Crystals of space group P4_2/mnm and their calculated elastic constant C11, maximum zone-centre phonon frequency without LO shift, bulk modulus and elastic constant C44

The table below lists the elastic constant C11, maximum zone-centre phonon frequency without LO shift, bulk modulus and elastic constant C44 of 9 crystals of space group P4_2/mnm, all calculated with PBE in the unnamed plane-wave code.

| crystal | C11 (GPa) | max. phonon at Γ, no LO shift (cm⁻¹) | bulk modulus (GPa) | C44 (GPa) |
|---|---|---|---|---|
| Li2TiF6 | 81.01 | 673.7 | 47.5 | 24.45 |
| SnO2 | 209.55 | 706.1 | 172.0 | 84.70 |
| ZrO2 | 239.70 | 747.6 | 195.5 | 92.39 |
| GeO2 | 257.80 | 787.2 | 202.6 | 130.14 |
| TiO2 | 258.40 | 770.7 | 208.0 | 115.54 |
| Al2MoO6 | 286.96 | 829.4 | 207.4 | 127.05 |
| NbO2 | 322.63 | 612.4 | 235.0 | 92.16 |
| SiO2 | 385.32 | 904.2 | 267.6 | 226.44 |
| AlW2 | 418.85 | 457.4 | 235.4 | 99.12 |

The bulk modulus is highest for SiO2 (267.6 GPa) and lowest for Li2TiF6 (47.5 GPa). There is a general tendency for the bulk modulus to be higher where the elastic constant C11 is higher. Al2MoO6 and TiO2 run against this tendency. Although the elastic constant C11 of Al2MoO6 is higher, 286.96 GPa as against 258.40 GPa, its bulk modulus (207.4 GPa) is lower than that of TiO2 (208.0 GPa). Each step down the group decreases the bulk modulus, as the series SiO2 267.6 GPa, GeO2 202.6 GPa, SnO2 172.0 GPa shows.